The following table gives calculated values of distance to the site's neighbours and gap between filled and empty levels for 11 point defects in crystals that contain tantalum. All calculations used r2SCAN+D3(BJ) and were run in the unnamed code.

```
crystal     crystal structure                      defect  mean distance to neighbours (Å)  gap between filled and empty levels (eV)
Ta2VO6               P4_2/mnm   S-doped, cell of 36 atoms                           2.3085                                      0.34
YTaO4                    C2/c  Mo-doped, cell of 24 atoms                           1.8736                                      0.69
K2TaSbO6                Fm-3m  Cl-doped, cell of 40 atoms                           2.3003                                      0.00
TaGaO4                   P2/c                     12.5% S                           2.3986                                      2.24
ScTaO4                   P2/c                    12.5% Hf                           2.0777                                      0.00
LiTaO3                    R3c  Sc-doped, cell of 70 atoms                           2.0706                                      0.48
Ba3SrTa2O9             P6_3/m  Se-doped, cell of 30 atoms                           2.7947                                      2.62
Ta2O5                    Cmmm  Si-doped, cell of 28 atoms                           1.7085                                      0.00
TaTe4                  P4/mcc   W-doped, cell of 40 atoms                           2.8435                                      0.00
TaBiO4                    P-1   S-doped, cell of 24 atoms                           2.4373                                      2.74
Li7TaO6                    R3   S-doped, cell of 56 atoms                           2.2837                                      4.19
```

Knowing the distance to the site's neighbours of a crystal in this table says little about its gap between filled and empty levels. The largest distance to the site's neighbours in the table belongs to W-doped TaTe4, with 2.8435 Å. The smallest belongs to Si-doped Ta2O5, with 1.7085 Å.